Calculations with PBEsol, carried out in GPAW, provided the band gaps of the 13 crystals of space group I-4m2 that contain oxygen given in the table. The crystal structures were relaxed beforehand with PBE. The mean atomic mass depends only on the chemical formula and is therefore not a result of the calculations. Band gaps calculated with PBEsol are usually smaller than measured ones.

| crystal | band gap (eV) | mean atomic mass (u) |
|---|---|---|
| HfWO4 | 0.00 | 71.05 |
| HfNbO4 | 0.00 | 55.90 |
| CdCu2O3 | 0.00 | 47.92 |
| WSiO4 | 0.84 | 45.99 |
| LaTaSi2O8 | 2.91 | 42.00 |
| YTaSiGeO8 | 3.30 | 41.55 |
| NbSi2BiO8 | 1.00 | 40.50 |
| YTaSi2O8 | 3.27 | 37.83 |
| LaNbSi2O8 | 2.25 | 34.66 |
| Zr2TiSiO8 | 3.49 | 32.20 |
| VGaO4 | 0.43 | 30.78 |
| VAlO4 | 0.52 | 23.65 |
| Li2CrFeO4 | 0.00 | 23.21 |

A mean band gap of 3.16 eV is obtained for the 3 crystals that contain tantalum, compared with 0.85 eV for the rest. For the crystals in the table, the mean atomic mass gives no clear indication of the band gap.